### Calculated band gaps for crystals that contain hafnium

The values in the following table are the band gaps of 11 crystals that contain hafnium. I obtained them from HSE06 calculations carried out in VASP 6.6.1. Before these calculations I relaxed the crystal structures with a different method, PBEsol. The mean atomic mass in the table is not a result of the calculations. It follows directly from the formula.

| crystal | band gap (eV) | mean atomic mass (u) |
|---|---|---|
| HfAlPd2 (P4/mmm) | 0.00 | 104.6 |
| Sr3Hf2O7 (I4/mmm) | 5.22 | 61.0 |
| Hf3SiO8 (P2/m) | 4.69 | 57.6 |
| SrHfO3 (P4mm) | 5.32 | 62.8 |
| ZrHf2TiO8 (P2/m) | 3.90 | 52.0 |
| HfVN2 (P4/mmm) | 0.00 | 64.4 |
| Zr2HfTiO8 (Imm2) | 4.18 | 44.7 |
| Hf2SN2 (Immm) | 3.18 | 83.4 |
| Hf2SiGeS2 (P-4m2) | 0.00 | 87.0 |
| Hf3TiO8 (P-4m2) | 3.83 | 59.3 |
| ZrHf2SiO8 (I-4m2) | 5.94 | 50.4 |

A higher mean atomic mass mostly goes with a smaller band gap in this table. Compare SrHfO3 and ZrHf2TiO8. Although the mean atomic mass of SrHfO3 (62.8 u) is higher than that of ZrHf2TiO8 (52.0 u), the band gap of SrHfO3 (5.32 eV) is larger than that of ZrHf2TiO8 (3.90 eV). I also find the tendency broken by Sr3Hf2O7 and Zr2HfTiO8. The mean atomic mass of Sr3Hf2O7 is higher, 61.0 u compared with 44.7 u for Zr2HfTiO8, but its band gap is larger, at 5.22 eV against 4.18 eV. A mean band gap of 4.73 eV for the 7 crystals that contain oxygen stands against a mean of 0.80 eV for all others.